Point defects in crystals that contain titanium: outward shift of the neighbours, maximum shift of a host atom and defect formation energy

Each row gives outward shift of the neighbours, maximum shift of a host atom and defect formation energy for one of 11 point defects in crystals that contain titanium. The values come from PET-OMAD-S calculations in UPET 0.3.1.

| crystal | crystal structure | defect | mean outward shift of neighbours (Å) | max. shift of a host atom (Å) | defect formation energy (eV) |
|---|---|---|---|---|---|
| HfTiSi2 | Pmn2_1 | Hf vacancy, cell of 31 atoms | -0.1 | 0.13 | 3.50 |
| HfTiSi4 | Amm2 | Ti vacancy, cell of 29 atoms | -0.1 | 0.14 | 2.96 |
| Ti3IrSi4 | Pm | Si vacancy (site 4 of 4), cell of 31 atoms | 0.0 | 0.16 | 1.79 |
| Ti2Ag | I4/mmm | Ti vacancy, cell of 26 atoms | 0.0 | 0.07 | 2.31 |
| Ti2NO | R-3m | N vacancy, cell of 27 atoms | 0.0 | 0.05 | 3.29 |
| TiNiSi4 | R-3m | Si-on-Ti antisite, cell of 24 atoms | 0.0 | 0.08 | 3.18 |
| Ti2GeC | P6_3/mmc | C vacancy, cell of 31 atoms | 0.0 | 0.05 | 3.13 |
| ZrHfTiN3 | Imm2 | N vacancy (site 1 of 3), cell of 29 atoms | 0.0 | 0.09 | 3.24 |
| Ti2Si3Ge | C2 | Si-on-Ti antisite (next to 3 Ge and 7 Si), cell of 36 atoms | 0.1 | 0.16 | 3.86 |
| Ti4CN3 | Cmmm | N vacancy (site 1 of 2), cell of 31 atoms | 0.1 | 0.06 | 2.88 |
| TiZnTe4 | P2/m | Ti vacancy, cell of 23 atoms | 0.3 | 0.61 | 2.67 |

The defect formation energy does not follow the outward shift of the neighbours in any clear way in these data.